Results for crystals of space group C2: transverse speed of sound, mean nearest-neighbour distance, Poisson's ratio and Young's modulus

The table lists the transverse speed of sound, mean nearest-neighbour distance, Poisson's ratio and Young's modulus of 11 crystals of space group C2, as calculated with PET-OMat-S in UPET 0.3.1.

```
crystal,transverse speed of sound (km/s),mean nearest-neighbour distance (Å),Poisson's ratio,Young's modulus (GPa)
Ta3Nb3PN5,3.96,2.2229,0.254,421.1
Si3Ge3N8,5.26,1.7729,0.253,318.7
Al3GaOs2,3.12,2.5977,0.268,253.7
Ta4As3P,2.91,2.5832,0.267,253.1
Ag3Au2Pt,1.43,2.8767,0.390,83.1
Cd2Ge2BiAs2P,1.98,2.5083,0.294,57.7
CdAg2SiSe2S2,1.79,2.3531,0.359,42.6
Mg2Cd2TeSe3,1.85,2.6484,0.339,40.6
Cd2Ge2Bi3P,1.39,2.5962,0.349,34.1
ScAlCdTe2S2,1.73,2.4565,0.296,30.4
HfV2O6,1.56,1.8256,0.142,19.0
```

In general, the Young's modulus is higher where the transverse speed of sound is higher. Not all crystals follow this pattern. For Mg2Cd2TeSe3, the transverse speed of sound is 1.85 km/s and thus higher than the 1.43 km/s of Ag3Au2Pt, while the Young's modulus of Mg2Cd2TeSe3 (40.6 GPa) is lower than that of Ag3Au2Pt (83.1 GPa). The mean Young's modulus is 41.1 GPa for the 5 crystals that contain cadmium and 224.8 GPa for all others.